### Computed density, c-axis product of resistivity and mean free path and volume per atom for a set of crystals that contain molybdenum

This step of the workflow collects the density, c-axis product of resistivity and mean free path and volume per atom of 7 crystals that contain molybdenum, each calculated with PBE+D3(BJ) using VASP.

```
crystal     structure  density (g/cm³)  c-axis product of resistivity and mean free path (×10⁻¹⁶ Ω m²)  volume per atom (Å³)
TaMoTe2Se2       P3m1              8.4                                                           565.1                22.779
TaMoSe3S         P3m1              7.6                                                           297.8                19.882
ReMoTe2S2        P3m1              8.3                                                           336.5                20.015
MoSnSe4         P-6m2              6.6                                                           180.8                22.170
NbMoSe4         P-6m2              6.9                                                           177.4                20.392
NbMoSe3S         P3m1              6.4                                                           224.3                19.779
MoCl             R-3m              6.4                                                            69.9                17.013
```

In this table, a higher density mostly goes along with a larger c-axis product of resistivity and mean free path. One exception is NbMoSe4 compared with NbMoSe3S: its density is higher, 6.9 g/cm³ against 6.4 g/cm³, but its c-axis product of resistivity and mean free path of 177.4 ×10⁻¹⁶ Ω m² is smaller than the 224.3 ×10⁻¹⁶ Ω m² of NbMoSe3S. Of the crystals in the table, TaMoTe2Se2 has the largest c-axis product of resistivity and mean free path, at 565.1 ×10⁻¹⁶ Ω m², and MoCl has the smallest, at 69.9 ×10⁻¹⁶ Ω m².